### Calculated band gap, mean nearest-neighbour distance and effective electron mass of crystals that contain antimony

For 13 crystals that contain antimony we calculated the band gap, mean nearest-neighbour distance and effective electron mass with PBE+D3(BJ), running VASP, and the results are summarised below.

<table>
<tr><th>crystal</th><th>structure</th><th>band gap (eV)</th><th>mean nearest-neighbour distance (Å)</th><th>electron mass (mₑ)</th></tr>
<tr><td>BiSbSe2I2</td><td>Pmc2_1</td><td>1.4</td><td>2.869</td><td>0.26</td></tr>
<tr><td>Bi2Sb2TeSe2S3</td><td>Pm</td><td>0.5</td><td>2.796</td><td>0.21</td></tr>
<tr><td>BiSb3S4Br4</td><td>Pm</td><td>1.6</td><td>2.686</td><td>0.38</td></tr>
<tr><td>Bi2Sb2TeSe2S3</td><td>Cm</td><td>0.5</td><td>2.659</td><td>0.17</td></tr>
<tr><td>SbAsS2I2</td><td>Pmc2_1</td><td>1.3</td><td>2.610</td><td>0.31</td></tr>
<tr><td>Sb8Se5S7</td><td>Pm</td><td>0.9</td><td>2.587</td><td>0.35</td></tr>
<tr><td>Sb8SeS11</td><td>Pm</td><td>1.1</td><td>2.551</td><td>0.48</td></tr>
<tr><td>Al4SbAs2P</td><td>Amm2</td><td>0.7</td><td>2.437</td><td>0.21</td></tr>
<tr><td>CuSbP2Se6</td><td>P-31c</td><td>0.5</td><td>2.327</td><td>0.13</td></tr>
<tr><td>SbI3Cl3F5</td><td>P1</td><td>1.4</td><td>2.135</td><td>2.14</td></tr>
<tr><td>TaSbC2</td><td>R3m</td><td>0.7</td><td>2.095</td><td>0.50</td></tr>
<tr><td>SbAsF6</td><td>Pm</td><td>4.7</td><td>1.888</td><td>1.70</td></tr>
<tr><td>Sb2CO5</td><td>Imm2</td><td>1.1</td><td>1.728</td><td>0.56</td></tr>
</table>

- The largest effective electron mass belongs to SbI3Cl3F5 (2.14 mₑ), the smallest effective electron mass to CuSbP2Se6 (0.13 mₑ).
- On the whole, the effective electron mass is larger where the band gap is larger.
- The tendency does not hold for BiSbSe2I2 against TaSbC2: the band gap is larger for BiSbSe2I2 (1.4 eV against 0.7 eV), whereas its effective electron mass is smaller (0.26 mₑ against 0.50 mₑ).
- Averaged over the 6 crystals that contain selenium, the effective electron mass is 0.27 mₑ. For the others it is 0.83 mₑ.